Chromium-doped crystals and their density of states near the Fermi level, distance to the site's neighbours and change in volume per atom

In this section we compare 15 chromium-doped crystals. With r2SCAN+rVV10 in the unnamed plane-wave code, we calculate their density of states near the Fermi level, distance to the site's neighbours and change in volume per atom, which the table lists.

```
crystal    crystal structure                      defect  DOS within 0.4 eV of the Fermi level (states/eV per atom)  mean distance to neighbours (Å)  change in volume (%)
V2H                     C2/m  Cr-doped, cell of 36 atoms                                                      0.610                             1.75                 -0.52
W2C                    P-31m  Cr-doped, cell of 27 atoms                                                      0.552                             2.01                 -1.06
W2N3                P6_3/mmc  Cr-doped, cell of 40 atoms                                                      0.374                             2.07                 -0.93
TiN                rock salt  Cr-doped, cell of 32 atoms                                                      0.394                             2.09                 -0.35
NbC                rock salt  Cr-doped, cell of 32 atoms                                                      0.367                             2.19                 -0.89
MoN                  WC type  Cr-doped, cell of 36 atoms                                                      0.520                             2.19                 -0.46
Ni                       fcc  Cr-doped, cell of 27 atoms                                                      1.176                             2.46                  0.91
Ti2MoSi2              P4/mbm  Cr-doped, cell of 30 atoms                                                      0.467                             2.50                 -0.77
NbWSe4                 P-6m2  Cr-doped, cell of 24 atoms                                                      0.200                             2.53                 -0.67
MoSi2                 I4/mmm  Cr-doped, cell of 27 atoms                                                      0.096                             2.56                 -1.26
RuMo                 WC type  Cr-doped, cell of 36 atoms                                                      0.903                             2.69                 -0.71
TiNb2Mo3              P4/mmm  Cr-doped, cell of 24 atoms                                                      0.964                             2.70                 -1.58
Ta                       bcc  Cr-doped, cell of 32 atoms                                                      1.206                             2.75                 -1.10
Nb4WMo3               P4/mmm  Cr-doped, cell of 32 atoms                                                      0.701                             2.75                 -0.68
Ge2Sb2Te5              P-3m1  Cr-doped, cell of 36 atoms                                                      0.177                             2.86                 -1.48
```

The highest density of states near the Fermi level we find is that of Cr-doped Ta, 1.206 states/eV per atom, and the lowest density of states near the Fermi level is that of Cr-doped MoSi2, 0.096 states/eV per atom. For this set of crystals, knowing the change in volume per atom tells us little about the density of states near the Fermi level. The change in volume per atom is almost the same for Cr-doped NbWSe4 (-0.67 %) and Cr-doped Nb4WMo3 (-0.68 %). Their densities of states near the Fermi level, 0.200 states/eV per atom and 0.701 states/eV per atom, are clearly different.